**Record of maximum atomic spin moment and formation energy for crystals that contain fluorine**

Calculated values of maximum atomic spin moment and formation energy for 9 crystals that contain fluorine are given below. All runs used PBE+U in VASP.

```
crystal	structure	max. spin moment of an atom (μB)	formation energy (eV/atom)
Rb2MnAgF6	Fm-3m	4.2	-2.625
K4FeCu3F12	Amm2	4.4	-2.496
RbK2CrF6	Fm-3m	2.9	-3.059
FeCo2F9	P1	4.4	-2.359
LiCr2F7	C2/c	2.9	-3.076
SrFe2F8	I422	4.4	-2.921
CsRbMn2F8	P4/nmm	3.9	-2.952
CsK2V2F9	P6_3/mmc	1.9	-3.172
LiMn2PbF9	C2/c	3.9	-2.824
```

A larger maximum atomic spin moment tended to go with a higher formation energy in this table. One case ran the other way: SrFe2F8, with the larger maximum atomic spin moment (4.4 μB against 4.2 μB for Rb2MnAgF6), had a formation energy of -2.921 eV/atom, lower than the -2.625 eV/atom of Rb2MnAgF6.

The highest formation energy in the table was found for FeCo2F9, at -2.359 eV/atom. The lowest formation energy was that of CsK2V2F9, at -3.172 eV/atom. The mean formation energy was -2.592 eV/atom among the 3 crystals that contain iron and -2.951 eV/atom among the rest.

Whether every one of these crystals can actually be made was not settled by the calculations, and some are known only on paper.